### Table of effective electron mass and volume per atom for crystals of space group Amm2

The table below lists the effective electron mass and volume per atom of 15 crystals of space group Amm2, all calculated with PBEsol in VASP 6.6.1.

```
crystal       electron mass (mₑ)  volume per atom (Å³)
MgZrHfO5                   1.868                  13.2
CsLuTi2O6                  1.821                  12.5
Ba2ScNbO6                  1.062                  14.0
KZr2BiO6                   1.001                  14.3
Li8ZrSnO8                  0.682                  10.5
Sc5GaN6                    0.469                  12.8
ZrSi3C4                    0.457                  11.8
HfTiPb2S6                  0.435                  23.5
Sr3CaZn2N4                 0.336                  18.0
Mg4AsBrCl4                 0.286                  25.4
PbPN3                      0.268                  14.8
CsKPb2Br6                  0.251                  38.3
Mg2Pb4TeSe4S               0.175                  26.7
Mg2CdHgSeS3                0.155                  24.6
CaZnCd2O4                  0.140                  15.3
```

There is a general tendency for the effective electron mass to be smaller where the volume per atom is larger. One deviation concerns MgZrHfO5 and Li8ZrSnO8, where the volume per atom is larger for MgZrHfO5 (13.2 Å³, compared with 10.5 Å³ for Li8ZrSnO8) but the effective electron mass of MgZrHfO5 (1.868 mₑ) is larger than that of Li8ZrSnO8 (0.682 mₑ). Likewise, Ba2ScNbO6 shows the larger volume per atom when compared with ZrSi3C4 (14.0 Å³ and 11.8 Å³, respectively), but its effective electron mass is larger (1.062 mₑ against 0.457 mₑ). The 4 crystals that contain lead have a mean volume per atom of 25.8 Å³, compared with 15.7 Å³ for the rest. Across the table, the volume per atom ranges from 10.5 Å³ for Li8ZrSnO8 to 38.3 Å³ for CsKPb2Br6.